Using UPET 0.3.1 and PET-OMat-S, the change in volume per atom and distance to the site's neighbours were calculated for 14 point defects in crystals that contain nitrogen, as listed in the table below.

| crystal | crystal structure | defect | change in volume (%) | mean distance to neighbours (Å) |
|---|---|---|---|---|
| Al2Ga4P3N3 | Cm | 11.1% C | 0.265 | 2.0451 |
| SiGe3Sn2N8 | Cm | Ga-doped, cell of 28 atoms | 0.629 | 2.0812 |
| GaInN2 | P3m1 | Sn-doped, cell of 36 atoms | −0.025 | 2.0816 |
| Ga3InN4 | Pmn2_1 | 8.33% Sn | 2.267 | 2.0855 |
| Ga2InN3 | P3m1 | 8.33% Mg | 0.385 | 2.1107 |
| ScIn5N6 | R3 | O-doped, cell of 24 atoms | 0.713 | 2.2377 |
| Ti3CN2 | P-3m1 | 25% B | 2.907 | 2.2405 |
| Nb4CN | P2_1/m | 12.5% Hf | 1.558 | 2.2460 |
| ScN | rock salt | C-doped, cell of 32 atoms | 0.711 | 2.2754 |
| In4PN3 | Pmm2 | 12.5% Hg | 1.349 | 2.3578 |
| HfTiN2 | P4/mmm | 25% P | 14.026 | 2.3680 |
| Zr4NbN5 | C2/m | 20% O | 0.735 | 2.3925 |
| WN | WC type | 25% Sb | 11.087 | 2.4056 |
| WMoN2 | P3m1 | P-doped, cell of 36 atoms | 1.897 | 2.4206 |

Looking at the distance to the site's neighbours, Al2Ga4P3N3 with 11.1% C is at the low end of the table with 2.0451 Å and P-doped WMoN2 at the high end with 2.4206 Å. Crystals with a larger distance to the site's neighbours mostly have a larger change in volume per atom as well. C-doped ScN and Ga3InN4 with 8.33% Sn go against this: C-doped ScN has a distance to the site's neighbours of 2.2754 Å and Ga3InN4 with 8.33% Sn one of 2.0855 Å, but the change in volume per atom is 0.711 % for C-doped ScN and 2.267 % for Ga3InN4 with 8.33% Sn, so that of C-doped ScN is smaller. The 4 crystals that contain gallium have a mean distance to the site's neighbours of 2.0807 Å, the others one of 2.3025 Å.